Calculations with r2SCAN in VASP supplied the mean nearest-neighbour distance and density shown here for 16 crystals that contain aluminium. Do not count the mean atomic mass among the results. You can work it out from the formula.

```
crystal,structure,mean nearest-neighbour distance (Å),density (g/cm³),mean atomic mass (u)
ScAl3N4,P3m1,1.91,3.3,22.74
Al3InN4,P-43m,1.94,4.5,31.47
SrAl2PbO6,R32,1.98,6.9,44.48
ScAlCO,R-3m,1.99,3.6,24.99
AlIn4N5,I4/mmm,2.18,7.7,55.63
Al4As3P,I-42m,2.41,3.4,45.46
ZnAlInTe2S2,C2,2.42,4.5,75.21
LiAlSe2,Pna2_1,2.43,3.4,47.97
Al2Pt,antifluorite,2.56,8.1,83.01
AlCuPd2,I4/mmm,2.62,9.3,75.84
NbAl2,P6/mmm,2.66,5.0,48.96
La2ScAlSe6,Fm-3m,2.67,5.5,82.36
Al3Ge2,P4/mbm,2.68,4.3,45.24
TiNbAl12W2,Pmmm,2.68,5.7,52.01
AlIn2Sb3,Pm,2.74,5.2,103.65
Al2Pb,antifluorite,2.96,5.4,87.05
```

There is a trend here. As the mean nearest-neighbour distance goes up, the mean atomic mass tends to go up too. Expect some exceptions. The trend does not hold for every pair. Compare Al3Ge2 with ZnAlInTe2S2. The mean nearest-neighbour distance of Al3Ge2 is 2.68 Å, that of ZnAlInTe2S2 is 2.42 Å. But the mean atomic mass of Al3Ge2 is lower, at 45.24 u against 75.21 u.

Look also at TiNbAl12W2 and Al2Pt. Here TiNbAl12W2 has the larger mean nearest-neighbour distance of the two, with 2.68 Å against 2.56 Å. Still, its mean atomic mass of 52.01 u is lower than the 83.01 u found for Al2Pt. Take NbAl2 and La2ScAlSe6. By mean nearest-neighbour distance they are almost twins, at 2.66 Å and 2.67 Å. By mean atomic mass they differ clearly, at 48.96 u and 82.36 u. For Al2Pb the mean nearest-neighbour distance is 2.96 Å. No crystal in the table goes above that. For ScAl3N4 it is 1.91 Å, and none goes below.